**Calculated band gap, density and lattice parameter a of crystals of space group P-42_1c**

The band gap, density and lattice parameter a of 9 crystals of space group P-42_1c are listed in the table below. All values were calculated with PBEsol in GPAW.

| crystal | band gap (eV) | density (g/cm³) | a (Å) |
|---|---|---|---|
| Na4SnS4 | 2.05 | 2.67 | 7.79 |
| Na3PSe4 | 0.97 | 3.64 | 7.22 |
| Na3AsS4 | 1.36 | 2.64 | 6.97 |
| Na3PS4 | 2.09 | 2.28 | 6.89 |
| In4Te | 0.00 | 7.14 | 6.66 |
| In4Se | 0.00 | 7.02 | 6.38 |
| Ga4Te | 0.00 | 6.43 | 6.17 |
| Sc4Te | 0.00 | 4.28 | 5.96 |
| Pd4Se | 0.00 | 10.88 | 5.23 |

In most cases, the lattice parameter a is larger where the band gap is larger. An exception to this tendency is provided by Na3PS4 and Na3PSe4: Na3PS4 has the larger band gap of the two (2.09 eV against 0.97 eV), yet its lattice parameter a (6.89 Å) is smaller than that of Na3PSe4 (7.22 Å). A mean lattice parameter a of 7.22 Å is obtained for the 4 crystals that contain sodium, and one of 6.08 Å for the rest. The lattice parameter a is largest for Na4SnS4 (7.79 Å) and smallest for Pd4Se (5.23 Å).